Crystals that contain cobalt: Fermi velocity, degree of spin polarisation near the Fermi level and density of states near the Fermi level

All values in the following table come from r2SCAN calculations in the unnamed plane-wave code and give the Fermi velocity, degree of spin polarisation near the Fermi level and density of states near the Fermi level of 10 crystals that contain cobalt.

| crystal | structure | mean Fermi velocity (×10⁵ m/s) | degree of spin polarisation (%) | DOS within 0.2 eV of the Fermi level (states/eV per atom) |
|---|---|---|---|---|
| ZnFeCo2 | Heusler | 3.0 | 63 | 0.9 |
| CoMo | R-3m | 5.2 | 2 | 0.8 |
| Co2W | CdI2 type | 3.4 | 52 | 0.8 |
| Mn2FeCo | F-43m | 3.2 | 61 | 0.8 |
| Co3Pt | Cu3Au type | 4.2 | 74 | 0.7 |
| CrCo2Ge | Heusler | 2.8 | 95 | 0.5 |
| FeCoPt2 | P4/mmm | 5.6 | 35 | 0.4 |
| MnCo2Si | Heusler | 5.7 | 99 | 0.3 |
| TaAlCo2 | Heusler | 5.0 | 100 | 0.2 |
| TiCo2Ge | Heusler | 4.3 | 100 | 0.2 |

Sorting the table by density of states near the Fermi level shows the degree of spin polarisation near the Fermi level mostly falling, so crystals with a higher density of states near the Fermi level usually have a lower degree of spin polarisation near the Fermi level. One exception to this is ZnFeCo2, which has a higher density of states near the Fermi level than FeCoPt2 (0.9 states/eV per atom against 0.4 states/eV per atom), yet its degree of spin polarisation near the Fermi level of 63 % is higher than the 35 % of FeCoPt2.